How crystals that contain palladium compare in mean nearest-neighbour distance, maximum atomic spin moment, density and degree of spin polarisation near the Fermi level

Using VASP 6.6.1 and PBE, we calculated the mean nearest-neighbour distance, maximum atomic spin moment, density and degree of spin polarisation near the Fermi level for 9 crystals that contain palladium, and the table shows the results.

```
crystal     structure  mean nearest-neighbour distance (Å)  max. spin moment of an atom (μB)  density (g/cm³)  degree of spin polarisation (%)
Co5NiPd            Cm                                 2.47                               1.8            9.410                            73.75
Ni3Pd           P-6m2                                 2.50                               0.7            9.581                            81.71
CoNiPd          P-6m2                                 2.45                               1.9            9.793                            78.64
Cd3CoAgPd3       P4mm                                 2.78                               1.7            9.977                            53.80
Fe2Ag3Pd3        P4mm                                 2.74                               3.2            9.981                            72.03
PdRu4Si         P-6m2                                 2.52                               0.7           10.618                             5.70
Ni2PdPt        I4/mmm                                 2.63                               0.8           13.076                            66.22
MnPdPtRu         Pmmm                                 2.72                               3.3           13.177                            30.63
CoPdPt           P3m1                                 2.62                               2.0           14.053                            66.22
```

No crystal in the table exceeds the density of CoPdPt, at 14.053 g/cm³, and none falls below that of Co5NiPd, at 9.410 g/cm³. Here density and degree of spin polarisation near the Fermi level pull in opposite directions. Where the density is higher, the degree of spin polarisation near the Fermi level is usually lower. Compare CoPdPt with PdRu4Si. CoPdPt has a higher density, 14.053 g/cm³ against 10.618 g/cm³, and still its degree of spin polarisation near the Fermi level, at 66.22 %, is higher than that of PdRu4Si, at 5.70 %. The 3 crystals that contain platinum have a mean density of 13.435 g/cm³, compared with 9.893 g/cm³ for the rest.